Calculated elastic constant C44 and longitudinal speed of sound of crystals of four elements

In this example we look at 13 crystals of four elements. For each of them the table gives the elastic constant C44 and longitudinal speed of sound, all calculated with PET-MAD-S 1.6 using UPET 0.3.1.

| crystal | structure | C44 (GPa) | longitudinal speed of sound (km/s) |
|---|---|---|---|
| Rb2CdI2Cl2 | I4/mmm | 4 | 2.623 |
| ZnSnTeSe | P4/mmm | 21 | 3.795 |
| AlGaAg2Se4 | I-4 | 23 | 3.835 |
| ScAlGa2S6 | R3 | 29 | 6.241 |
| Ba2CdSe2F2 | P-4m2 | 31 | 3.798 |
| Ga2InSb2As | I-4m2 | 36 | 3.966 |
| LiLaCu2P2 | P-3m1 | 39 | 5.084 |
| GaBSbP | P3m1 | 44 | 5.781 |
| AlGa2SbAs2 | I-4m2 | 49 | 4.786 |
| Ba2TaInO6 | P4/mmm | 76 | 5.829 |
| Ti2VCN2 | I4/mmm | 109 | 9.106 |
| Hf2NbC2N | I4mm | 126 | 6.310 |
| TaWSiC | P3m1 | 188 | 5.742 |

Reading down the column, we find that the elastic constant C44 is highest for TaWSiC, at 188 GPa, and lowest for Rb2CdI2Cl2, at 4 GPa. There is a clear trend between the elastic constant C44 and the longitudinal speed of sound. On the whole, the crystals with a higher elastic constant C44 also show a higher longitudinal speed of sound. We should not expect the rule to hold for every pair. For AlGa2SbAs2 and ScAlGa2S6, the elastic constant C44 values are 49 GPa and 29 GPa, so AlGa2SbAs2 has the higher one, but the longitudinal speed of sound values are 4.786 km/s and 6.241 km/s, and the longitudinal speed of sound of AlGa2SbAs2 is lower.